The numbers below are calculated, not measured: degree of spin polarisation near the Fermi level and maximum atomic spin moment for 17 crystals of two elements, obtained with vdW-DF-C09 in SIESTA. Before these calculations, the structures had been relaxed with a different method, PBEsol. The mean atomic mass isn't a calculated result. It follows directly from the chemical formula.

```json
[
  {"crystal": "FePt3", "structure": "Cu3Au type", "degree of spin polarisation (%)": 36.72, "mean atomic mass (u)": 160.3, "max. spin moment of an atom (μB)": 3.24},
  {"crystal": "FeW3", "structure": "R-3m", "degree of spin polarisation (%)": 28.92, "mean atomic mass (u)": 151.8, "max. spin moment of an atom (μB)": 2.10},
  {"crystal": "MnW3", "structure": "R-3m", "degree of spin polarisation (%)": 37.14, "mean atomic mass (u)": 151.6, "max. spin moment of an atom (μB)": 1.37},
  {"crystal": "TaCo", "structure": "WC type", "degree of spin polarisation (%)": 16.29, "mean atomic mass (u)": 119.9, "max. spin moment of an atom (μB)": 0.64},
  {"crystal": "Ni3Ag4", "structure": "I4/mmm", "degree of spin polarisation (%)": 39.20, "mean atomic mass (u)": 86.8, "max. spin moment of an atom (μB)": 0.51},
  {"crystal": "AlRu3", "structure": "Fm-3m", "degree of spin polarisation (%)": 2.65, "mean atomic mass (u)": 82.5, "max. spin moment of an atom (μB)": 0.81},
  {"crystal": "FePd", "structure": "R-3m", "degree of spin polarisation (%)": 67.83, "mean atomic mass (u)": 81.1, "max. spin moment of an atom (μB)": 2.88},
  {"crystal": "Co4Ru", "structure": "C2/m", "degree of spin polarisation (%)": 18.15, "mean atomic mass (u)": 67.4, "max. spin moment of an atom (μB)": 1.25},
  {"crystal": "Co7Cu", "structure": "C2/m", "degree of spin polarisation (%)": 71.27, "mean atomic mass (u)": 59.5, "max. spin moment of an atom (μB)": 1.59},
  {"crystal": "Co4Ni3", "structure": "I4/mmm", "degree of spin polarisation (%)": 71.45, "mean atomic mass (u)": 58.8, "max. spin moment of an atom (μB)": 1.60},
  {"crystal": "MnCo7", "structure": "P4/mmm", "degree of spin polarisation (%)": 12.97, "mean atomic mass (u)": 58.4, "max. spin moment of an atom (μB)": 1.63},
  {"crystal": "MnCo2", "structure": "I4/mcm", "degree of spin polarisation (%)": 10.65, "mean atomic mass (u)": 57.6, "max. spin moment of an atom (μB)": 1.11},
  {"crystal": "FeNi", "structure": "C2/m", "degree of spin polarisation (%)": 54.29, "mean atomic mass (u)": 57.3, "max. spin moment of an atom (μB)": 2.49},
  {"crystal": "ScCo5", "structure": "P6/mmm", "degree of spin polarisation (%)": 64.43, "mean atomic mass (u)": 56.6, "max. spin moment of an atom (μB)": 1.35},
  {"crystal": "ScFe2", "structure": "cubic Laves", "degree of spin polarisation (%)": 16.59, "mean atomic mass (u)": 52.2, "max. spin moment of an atom (μB)": 1.49},
  {"crystal": "MnB", "structure": "Pnma", "degree of spin polarisation (%)": 28.63, "mean atomic mass (u)": 32.9, "max. spin moment of an atom (μB)": 1.65},
  {"crystal": "VO2", "structure": "I4_1/amd", "degree of spin polarisation (%)": 95.23, "mean atomic mass (u)": 27.6, "max. spin moment of an atom (μB)": 1.03}
]
```

For these crystals, knowing the degree of spin polarisation near the Fermi level doesn't tell you much about the maximum atomic spin moment. The degree of spin polarisation near the Fermi level hardly separates FePt3 (36.72 %) from MnW3 (37.14 %), but the maximum atomic spin moment does: 3.24 μB for the first and 1.37 μB for the second.